We calculate the maximum atomic spin moment, degree of spin polarisation near the Fermi level and density of states near the Fermi level of 6 crystals that contain manganese with PBEsol in VASP 6.6.1, and the following table reports the results.

```
crystal     structure  max. spin moment of an atom (μB)  degree of spin polarisation (%)  DOS within 0.2 eV of the Fermi level (states/eV per atom)
MnPtO2           R-3m                               2.0                            66.61                                                      0.437
KMnRuAs2        I-4m2                               2.6                            48.10                                                      0.478
Mn5Co4Pd       P4/mmm                               3.4                            67.49                                                      0.772
Mn2Co2SiGe      P-6m2                               2.3                            14.83                                                      0.798
MnFe5            P2/m                               2.2                            44.63                                                      1.040
Mn3Co3Si2       P-4m2                               2.2                            29.27                                                      1.044
```

The table shows a general tendency for the density of states near the Fermi level to drop as the degree of spin polarisation near the Fermi level grows. Compare Mn5Co4Pd with MnPtO2. The degree of spin polarisation near the Fermi level of Mn5Co4Pd is higher (67.49 % against 66.61 %), while its density of states near the Fermi level is higher (0.772 states/eV per atom against 0.437 states/eV per atom). A near match in degree of spin polarisation near the Fermi level between MnPtO2 (66.61 %) and Mn5Co4Pd (67.49 %) does not carry over to the density of states near the Fermi level, which is 0.437 states/eV per atom for the one and 0.772 states/eV per atom for the other.